**Calculated lattice parameter a and minimum direct gap of crystals with the half-Heusler structure that contain oxygen**

All of the numbers in the following table come from calculations with r2SCAN, run in VASP. They give the lattice parameter a and minimum direct gap of 8 crystals with the half-Heusler structure that contain oxygen.

| crystal | a (Å) | minimum direct gap (eV) |
|---|---|---|
| CeSeO | 6.29 | 1.2 |
| ZrTeO | 6.36 | 1.2 |
| KLiO | 5.80 | 3.2 |
| CeTeO | 6.70 | 0.9 |
| YOF | 5.38 | 6.4 |
| ZrSeO | 5.97 | 1.6 |
| ZrSO | 5.76 | 1.9 |
| CeSO | 6.08 | 1.4 |

In most cases, the crystal with the larger minimum direct gap of a pair is also the one whose lattice parameter a is smaller, so one property tends to fall as the other rises. Not every pair follows the trend, however. KLiO has a larger minimum direct gap than ZrSO, with 3.2 eV compared with 1.9 eV, but its lattice parameter a of 5.80 Å is larger than the 5.76 Å of ZrSO.